# Table of formation energy, density and volume per atom for crystals of space group R3m

Each of the 15 crystals of space group R3m below is given with its formation energy, density and volume per atom. These were calculated with PBEsol in VASP.

```
crystal      formation energy (eV/atom)  density (g/cm³)  volume per atom (Å³)
Ga2Sb3As2P3                      0.0900            4.661                  26.6
Ge11Sn3                          0.0434            5.418                  25.3
GeSn3S4                         −0.4049            4.970                  23.3
CaBiCN                           0.0822            4.953                  23.1
Zn4SnSe2S3                      −0.5955            4.649                  22.7
MgTiNi2Bi2                      −0.3071            8.970                  18.7
La3AgIr8                        −0.4662           15.654                  18.2
Zr2HfTiS8                       −1.2785            5.175                  17.8
AlAgAu                          −0.1662           11.197                  16.4
Li2Cd2PN                        −0.1826            5.100                  15.4
Nb3AlRu8                         0.0055           10.253                  15.0
CaTi2PbO6                       −2.8118            6.120                  11.9
Hf3VWC5                         −0.6920           12.488                  11.0
Hf2Nb2VC5                       −0.7409            9.857                  11.0
MgGa2O4                         −2.2329            5.232                  10.3
```

The formation energy ranges from −2.8118 eV/atom for CaTi2PbO6 to 0.0900 eV/atom for Ga2Sb3As2P3. Where the volume per atom is larger, the formation energy is mostly higher as well. Compare Zn4SnSe2S3 and Nb3AlRu8. The volume per atom is larger for Zn4SnSe2S3 (22.7 Å³) than for Nb3AlRu8 (15.0 Å³). The formation energy is lower for Zn4SnSe2S3 (−0.5955 eV/atom) than for Nb3AlRu8 (0.0055 eV/atom). Crystals that contain titanium, 3 of them, have a mean formation energy of −1.4658 eV/atom. The remaining ones have a mean of −0.4383 eV/atom.